**Calculated band gap, formation energy and mean nearest-neighbour distance for crystals that contain cadmium**

For 20 crystals that contain cadmium, band gap, formation energy and mean nearest-neighbour distance were calculated with PBEsol using SIESTA. The results are listed below. The mean atomic mass is not a calculated result. It follows from the formula.

```
crystal               band gap (eV)  formation energy (eV/atom)  mean nearest-neighbour distance (Å)  mean atomic mass (u)
Mg5CdO6 (P4/mmm)                1.5                       −2.52                                 2.10                    27
YNbCd2O6 (Fm-3m)                0.0                       −2.05                                 2.17                    50
CdP2 (I4_122)                   0.8                       −0.12                                 2.34                    58
Cd2SiSnP4 (I-4)                 1.2                       −0.14                                 2.37                    62
ZnCdPF (P-6m2)                  0.0                       −0.87                                 2.37                    57
MnCdS2 (R3m)                    0.5                       −0.56                                 2.42                    58
Li2CdSi (P-6m2)                 0.0                        0.30                                 2.46                    39
Mg4CdS5 (R3m)                   2.3                       −1.29                                 2.47                    37
Cd3TeS2 (I-4m2)                 0.6                       −0.51                                 2.60                    88
MnAlCdCu (P4mm)                 0.0                       −0.03                                 2.61                    64
In2CdSe4 (I-4)                  0.8                       −0.55                                 2.63                    94
NaCdP (P6_3mc)                  0.2                       −0.24                                 2.64                    55
Zn3Cd6HgTe8Se2 (C2)             0.6                       −0.28                                 2.66                   112
Cd4Te3Se (R3m)                  0.4                       −0.36                                 2.75                   114
ScAlCdCu (F-43m)                0.0                       −0.22                                 2.80                    62
Na3Li3CdBr8 (C2/m)              3.4                       −1.61                                 2.81                    56
CdPt3 (Cu3Au type)              0.0                       −0.18                                 2.82                   174
Cd2SnPb2S5 (R3m)                0.5                       −0.61                                 2.83                    92
In2CdGeBi4 (I-42m)              0.0                        0.14                                 2.83                   156
In2Cd (antifluorite)            0.0                        0.08                                 2.97                   114
```

- Values of mean nearest-neighbour distance range from 2.10 Å for Mg5CdO6 to 2.97 Å for In2Cd.
- The table shows a tendency for mean atomic mass to be higher where mean nearest-neighbour distance is larger.
- Na3Li3CdBr8 and Cd3TeS2 run against this tendency. Na3Li3CdBr8 has the larger mean nearest-neighbour distance, 2.81 Å against 2.60 Å, yet its mean atomic mass is lower: 56 u against 88 u.
- NaCdP and Cd2SiSnP4 also break the tendency. NaCdP has the larger mean nearest-neighbour distance of the two, 2.64 Å against 2.37 Å, but its mean atomic mass of 55 u is lower than the 62 u of Cd2SiSnP4.
- With almost equal mean nearest-neighbour distance (2.82 Å, 2.83 Å), CdPt3 and Cd2SnPb2S5 still differ in mean atomic mass, at 174 u and 92 u.